Results for crystals of space group I4/mmm: formation energy, density and volume per atom

Listed below are 8 crystals of space group I4/mmm together with their formation energy, density and volume per atom, as obtained from calculations with MACE-MPA-0 in MACE.

| crystal | formation energy (eV/atom) | density (g/cm³) | volume per atom (Å³) |
|---|---|---|---|
| Zn2CdO3 | -1.27 | 7.030 | 11.462 |
| La2Sb | -0.92 | 6.731 | 32.858 |
| HfCo2Si2 | -0.76 | 8.677 | 13.492 |
| CoNi2Si6 | -0.42 | 4.801 | 13.253 |
| CdPb3Te4 | -0.38 | 7.634 | 33.834 |
| NiPdSn | -0.30 | 9.595 | 16.374 |
| HfZn3 | -0.14 | 9.443 | 16.470 |
| Ni5Cu3 | 0.04 | 8.896 | 11.296 |

The crystals NiPdSn and CoNi2Si6 mark the two ends of the range in density, with 9.595 g/cm³ and 4.801 g/cm³, respectively. Ordering the crystals by density shows that the formation energy mostly follows. Those with a higher density usually have a higher formation energy. Against this tendency, Zn2CdO3 has a higher density than CoNi2Si6 (7.030 g/cm³ and 4.801 g/cm³) but a lower formation energy (-1.27 eV/atom and -0.42 eV/atom). NiPdSn and Ni5Cu3 also depart from the tendency. The density of NiPdSn is higher (9.595 g/cm³ compared with 8.896 g/cm³), but its formation energy is lower, at -0.30 eV/atom against 0.04 eV/atom for Ni5Cu3.